Calculations with r2SCAN in the unnamed code yield the minimum optical phonon frequency, band gap and maximum zone-centre phonon frequency without LO shift of 10 crystals that contain germanium, which the table collects. The column of mean atomic mass follows from the chemical formula and was not calculated.

```
crystal,structure,min. optical phonon at Γ (cm⁻¹),band gap (eV),"max. phonon at Γ, no LO shift (cm⁻¹)",mean atomic mass (u)
Si7Ge,Pmm2,116.58,0.72,510.02,33.7
Cd2SiGeO6,R3,117.83,2.73,746.43,42.2
ZrHfGe2O8,Cm,105.51,4.54,892.63,45.2
HfGe2N4,R3m,93.34,1.43,891.06,54.3
Fe6Ge2C,P-62m,75.18,0.00,436.69,54.7
Cu2GePbS4,I-4,39.59,0.83,342.86,66.9
SiGeSn,C2/m,60.75,0.21,426.25,73.1
HfTi3Ge2,I4mm,106.17,0.00,333.02,77.9
PdGeAs,half-Heusler,116.29,0.00,161.16,84.7
Re3Ge,Pm-3n,-68.23,0.00,212.14,157.8
```

Among the crystals, 3 contain hafnium. Their band gaps average 1.99 eV, those of the others 0.64 eV. In most cases, where the band gap is larger, the maximum zone-centre phonon frequency without LO shift is higher too. Cu2GePbS4 and Fe6Ge2C depart from this pattern. The band gap is larger for Cu2GePbS4 (0.83 eV) than for Fe6Ge2C (0.00 eV), yet the maximum zone-centre phonon frequency without LO shift of Cu2GePbS4, at 342.86 cm⁻¹, is lower than the 436.69 cm⁻¹ found for Fe6Ge2C. A negative frequency in the table should be read as an imaginary one. It signals that this form of the structure is not stable.